Comparing crystals of two elements by Fermi velocity and density of states near the Fermi level

None of the numbers below were measured. The Fermi velocity and density of states near the Fermi level of these 11 crystals of two elements were calculated with SCAN in VASP 6.6.1. The crystal structures were relaxed beforehand with PBEsol, a different method from the one used for these values. The average atomic mass comes from the chemical formula rather than from the calculations.

```
crystal               mean Fermi velocity (×10⁵ m/s)  mean atomic mass (u)  DOS within 0.2 eV of the Fermi level (states/eV per atom)
IrMo (P-3m1)                                    5.08                   144                                                      0.723
Cu2Pt (Immm)                                    6.61                   107                                                      0.399
RhRu (R-3m)                                     6.58                   102                                                      0.921
Ni3Pd (P4/mmm)                                  3.02                    71                                                      1.179
FeSe (NiAs type)                                3.73                    67                                                      0.814
SnC (rock salt)                                 6.66                    65                                                      0.391
ZnCu (R-3m)                                    12.02                    64                                                      0.262
FeCo (R-3m)                                     3.76                    57                                                      0.717
SbO2 (fluorite)                                 3.82                    51                                                      0.475
Al2Cu (antifluorite)                           11.86                    39                                                      0.269
TiN (rock salt)                                 7.47                    31                                                      0.396
```

Ni3Pd has the highest density of states near the Fermi level in the table, at 1.179 states/eV per atom, and ZnCu the lowest, at 0.262 states/eV per atom. A higher density of states near the Fermi level mostly comes with a lower Fermi velocity. Not every crystal fits. RhRu has a density of states near the Fermi level of 0.921 states/eV per atom and FeCo one of 0.717 states/eV per atom, so the density of states near the Fermi level of RhRu is higher. Yet the Fermi velocity of RhRu is higher: 6.58 ×10⁵ m/s against 3.76 ×10⁵ m/s. Averaged over the 3 crystals that contain copper, the density of states near the Fermi level is 0.310 states/eV per atom. Averaged over all the others, it is 0.702 states/eV per atom.